The table lists lattice parameter a and density for 10 crystals with the rock-salt structure. All values were calculated with revPBE in GPAW.

| crystal | a (Å) | density (g/cm³) |
|---|---|---|
| KBr | 6.85 | 2.46 |
| ScS | 5.25 | 3.54 |
| AlN | 4.09 | 3.97 |
| FeO | 4.35 | 5.80 |
| CoO | 4.29 | 6.31 |
| SnAs | 5.84 | 6.47 |
| NbC | 4.49 | 7.69 |
| CdO | 4.80 | 7.71 |
| InPd | 5.53 | 8.68 |
| NbW | 5.38 | 11.83 |

The lattice parameter a does not follow the density in any clear way here. The 3 crystals that contain oxygen have a mean lattice parameter a of 4.48 Å. The other crystals have a mean lattice parameter a of 5.35 Å. The lattice parameter a ranges from 4.09 Å for AlN to 6.85 Å for KBr.